Comparing mean nearest-neighbour distance and elastic constant C44 across crystals that contain indium

The following table covers 11 crystals that contain indium. It shows their calculated mean nearest-neighbour distance and elastic constant C44, obtained with PET-OMat-S in UPET.

| crystal | structure | mean nearest-neighbour distance (Å) | C44 (GPa) |
|---|---|---|---|
| LaInGe | P-6m2 | 2.926 | 38.4 |
| AlIn2Sb3 | P-3m1 | 2.963 | 19.7 |
| In2Au | antifluorite | 2.878 | 25.9 |
| InCuSe2 | R3m | 2.505 | 14.3 |
| In2CS | P3m1 | 2.301 | 23.1 |
| InBP2 | P3m1 | 2.132 | 45.2 |
| LiIn2AgSe4 | I-4 | 2.607 | 19.7 |
| InAgAu2Sn | P3m1 | 2.813 | 5.5 |
| VInSnC | P3m1 | 2.158 | 16.5 |
| InCuSn | P3m1 | 2.725 | 17.2 |
| In6PN5 | P3m1 | 2.216 | 37.0 |

Put the mean nearest-neighbour distance column next to the elastic constant C44 column and no pattern appears. In this set there is no clear link between them.